Below are 7 single layers with their band gap and electron affinity, all computed at the PBE+D4 level using VASP. All crystal structures used here come from an earlier relaxation with PBE.

| crystal | band gap (eV) | electron affinity (eV) |
|---|---|---|
| CdI2 | 2.477 | 3.9 |
| MgCd3I8 | 2.403 | 4.0 |
| MgCdI4 | 2.304 | 4.1 |
| Ga2SeS | 2.004 | 4.0 |
| Bi4Te3S3 | 0.918 | 4.9 |
| Bi4Te3Se3 | 0.860 | 4.8 |
| Bi4Te3O3 | 0.499 | 4.7 |

Crystals with a larger band gap tend to have a smaller electron affinity. Compare Bi4Te3S3 and Bi4Te3O3: Bi4Te3S3 has the larger band gap, 0.918 eV against 0.499 eV, yet its electron affinity of 4.9 eV is larger than the 4.7 eV found for Bi4Te3O3.